For 8 crystals that contain tungsten I calculated the shear modulus, elastic constant C12 and elastic constant C11 with EAM, using LAMMPS, and collected the results in the table below.

```
crystal  structure  shear modulus (GPa)  C12 (GPa)  C11 (GPa)
TaW6           R-3               142.61        196        484
TaW3          R-3m               131.23        193        458
TaW2        I4/mmm               120.54        193        402
AgW4          I4/m               120.46        160        404
Ta3W4           R3               111.37        180        410
Ti5W3        Im-3m                78.66        167        261
Ta7W         Im-3m                74.23        168        276
Au7W         Im-3m                24.64        169        178
```

Of all the entries, AgW4 has the lowest elastic constant C12 (160 GPa), while TaW6 has the highest (196 GPa). There is a general tendency for the shear modulus to be higher when the elastic constant C12 is higher, but it is a tendency, not a strict rule. Compare Au7W with AgW4. Although Au7W has the higher elastic constant C12, 169 GPa against 160 GPa, its shear modulus of 24.64 GPa is lower than that of AgW4, 120.46 GPa. Although Ta7W and Au7W nearly match in elastic constant C12 (168 GPa, 169 GPa), their shear modulus values of 74.23 GPa and 24.64 GPa are clearly apart. If you take the 5 entries that contain tantalum, their elastic constant C12 averages 186 GPa. For the others the average is 165 GPa.